**Computed maximum zone-centre phonon frequency without LO shift and Young's modulus for crystals that contain tin**

Using SevenNet-l3i5+D3(BJ) as implemented in SevenNet, we computed the maximum zone-centre phonon frequency without LO shift and Young's modulus of 13 crystals that contain tin. The table below summarizes these values.

```
crystal,structure,"max. phonon at Γ, no LO shift (cm⁻¹)",Young's modulus (GPa)
Cs2SnI3Cl3,R3m,268.76,12.63
HfSnSe3S,P3m1,305.93,48.35
Sn3Se2S4,C2/m,310.62,44.43
Hf2SnS6,C2/m,330.80,64.45
MgSn5O6,Pmm2,556.39,53.69
Cu2GeSnO6,R3,627.39,131.17
Cd2GeSnO6,R3,695.07,187.67
Ge5SnN8,R-3m,763.45,314.33
Ge5SnN8,I-4,833.52,211.09
Ge3Sn3N8,Pm,836.24,107.60
ZnAl2SnO6,P-3m1,877.83,142.16
CeCuSnH,P-3m1,1077.68,84.81
SnC3O8,C2,1205.21,133.29
```

The highest maximum zone-centre phonon frequency without LO shift in the table belongs to SnC3O8 (1205.21 cm⁻¹), and the lowest belongs to Cs2SnI3Cl3 (268.76 cm⁻¹). As a rule, though not without exceptions, a higher Young's modulus goes along with a higher maximum zone-centre phonon frequency without LO shift in this set. The trend does not hold for Cd2GeSnO6 and CeCuSnH. Although the Young's modulus of Cd2GeSnO6, 187.67 GPa, is higher than that of CeCuSnH, 84.81 GPa, its maximum zone-centre phonon frequency without LO shift is lower, at 695.07 cm⁻¹ against 1077.68 cm⁻¹. The same kind of exception also appears for Ge5SnN8 (R-3m) and SnC3O8, where the higher Young's modulus belongs to Ge5SnN8 (R-3m) (314.33 GPa against 133.29 GPa) and yet the maximum zone-centre phonon frequency without LO shift of Ge5SnN8 (R-3m) is lower, at 763.45 cm⁻¹ compared with 1205.21 cm⁻¹ for SnC3O8. Cu2GeSnO6 and SnC3O8 have nearly the same Young's modulus (131.17 GPa and 133.29 GPa), but their maximum zone-centre phonon frequency without LO shift differs clearly, at 627.39 cm⁻¹ and 1205.21 cm⁻¹. Averaged over the 3 crystals that contain sulfur, the maximum zone-centre phonon frequency without LO shift is 315.78 cm⁻¹, compared with 774.15 cm⁻¹ for the remaining ones.